### Computed band gaps for crystals that contain rubidium

Using VASP 6.6.1 at the HSEsol level, I obtained the band gaps of 6 crystals that contain rubidium, as listed below. The structures used here had already been relaxed with LDA. I obtained the mean atomic mass from the formula of each crystal, not from the calculations.

\begin{tabular}{lrr}
\hline
crystal & mean atomic mass (u) & band gap (eV) \\
\hline
RbNaPb2I6 (P4/mmm) & 128.43 & 1.43 \\
RbNaPb2Br6 (P4/mmm) & 100.23 & 1.73 \\
RbNaPb2Cl6 (P4/mmm) & 73.56 & 2.23 \\
RbNaPb2F6 (P4/mmm) & 63.68 & 3.80 \\
RbLiO (P6\_3/mmc) & 36.14 & 4.12 \\
RbKCl2 (P4/mmm) & 48.87 & 6.56 \\
\hline
\end{tabular}

The band gap is largest for RbKCl2, with 6.56 eV, and smallest for RbNaPb2I6, with 1.43 eV. In most cases, the crystal with the higher mean atomic mass has the smaller band gap. The tendency does not hold for RbKCl2 and RbLiO: although the mean atomic mass of RbKCl2 (48.87 u) is higher than that of RbLiO (36.14 u), the band gap of RbKCl2 (6.56 eV) is larger than that of RbLiO (4.12 eV). In the series RbNaPb2F6 3.80 eV, RbNaPb2Cl6 2.23 eV, RbNaPb2Br6 1.73 eV, RbNaPb2I6 1.43 eV, one element moves down its group and the band gap decreases every time.